### Calculated defect formation energy and density of states near the Fermi level for point defects in crystals that contain niobium

For 12 point defects in crystals that contain niobium, defect formation energy and density of states near the Fermi level were computed with r2SCAN, using VASP, and are collected below.

\begin{tabular}{lrrrr}
\hline
crystal & crystal structure & defect & defect formation energy (eV) & DOS within 0.4 eV of the Fermi level (states/eV per atom) \\
\hline
Ta2NbN3 & P3 & Nb vacancy (3-fold site), cell of 35 atoms & 4.87 & 0.21 \\
Hf3Nb2C5 & R-3m & Nb vacancy, cell of 29 atoms & 7.31 & 0.27 \\
Ba2TiNbO6 & P4/mmm & Ti-on-Ba antisite, cell of 30 atoms & 4.16 & 0.27 \\
TaNbP2 & Cm & P-on-Ta antisite (site 1 of 3), cell of 36 atoms & 4.56 & 0.31 \\
Ta5NbN3 & Cm & Nb-on-Ta antisite (site 3 of 3), cell of 27 atoms & -0.09 & 0.35 \\
NbPt2Si3 & Pmc2\_1 & Si vacancy (next to 4 Nb and 2 Pt), cell of 23 atoms & 2.73 & 0.41 \\
Nb10Si6C & P-31m & C interstitial, cell of 35 atoms & -0.46 & 0.46 \\
Ti4Nb3Al9 & P4/mmm & Al-on-Ti antisite (site 2 of 3), cell of 32 atoms & 0.09 & 0.55 \\
Ti3NbSi4 & Pmmm & Si vacancy (next to 4 Si and 8 Ti), cell of 31 atoms & 1.88 & 0.61 \\
Nb2PtRu & P4/mmm & Ru-on-Nb antisite, cell of 32 atoms & -0.12 & 0.72 \\
Ti5Nb & P6/mmm & Nb-on-Ti antisite (14-fold site), cell of 36 atoms & 0.16 & 1.17 \\
Nb6AlGa & Pm-3 & Al-on-Ga antisite, cell of 32 atoms & 0.06 & 1.18 \\
\hline
\end{tabular}

- The highest density of states near the Fermi level in the table belongs to the Al-on-Ga antisite in Nb6AlGa (1.18 states/eV per atom), the lowest density of states near the Fermi level to the Nb vacancy in Ta2NbN3 (0.21 states/eV per atom).
- Set side by side, defect formation energy and density of states near the Fermi level mostly run against each other, a higher defect formation energy going with a lower density of states near the Fermi level.
- Not every pair follows the tendency. The defect formation energy of the Si vacancy in Ti3NbSi4 is higher than that of the Nb-on-Ta antisite in Ta5NbN3 (1.88 eV versus -0.09 eV), while its density of states near the Fermi level of 0.61 states/eV per atom is higher than the 0.35 states/eV per atom of the Nb-on-Ta antisite in Ta5NbN3.
- One more exception: the Nb-on-Ti antisite in Ti5Nb has a higher defect formation energy than the C interstitial in Nb10Si6C (0.16 eV against -0.46 eV), and yet its density of states near the Fermi level of 1.17 states/eV per atom is higher than the C interstitial in Nb10Si6C's 0.46 states/eV per atom.
- Among the 3 crystals that contain tantalum, the mean density of states near the Fermi level comes to 0.29 states/eV per atom, while the others have a mean of 0.63 states/eV per atom.

Neutral defects throughout, and the energies assume atoms are exchanged with the pure elements.